## Results for crystals that contain aluminium: maximum atomic spin moments

The table below lists the maximum atomic spin moments of 15 crystals that contain aluminium, calculated with r2SCAN in the unnamed plane-wave code. The mean atomic mass follows from the chemical formula, so it does not depend on the calculations.

```
crystal	max. spin moment of an atom (μB)	mean atomic mass (u)
Ti4Al3Ru (Im-3m)	0.55	47
LaAl2FeO6 (I-42m)	3.87	34
Al2NiPt5 (I4/mmm)	0.83	136
Mn6AlNi (Pm-3)	3.69	52
V2Zn3Al3 (C222)	1.61	47
AlFe2Sn (Heusler)	2.20	64
DyAl (CsCl type)	4.84	95
TiAl10W (P312)	0.78	42
TiTa8AlC6 (P-6m2)	0.79	100
AlFe2Sn (P-3m1)	2.39	64
AlFe2BiO6 (R3)	3.84	44
Al4Co3Ni2Ru3 (P2/m)	1.48	59
Al3Co8Si5 (P1)	0.75	43
La2AlRuO6 (P4/mmm)	0.58	50
AlNi3 (Cu3Au type)	0.34	51
```

The values in the table reveal no clear connection between mean atomic mass and maximum atomic spin moment.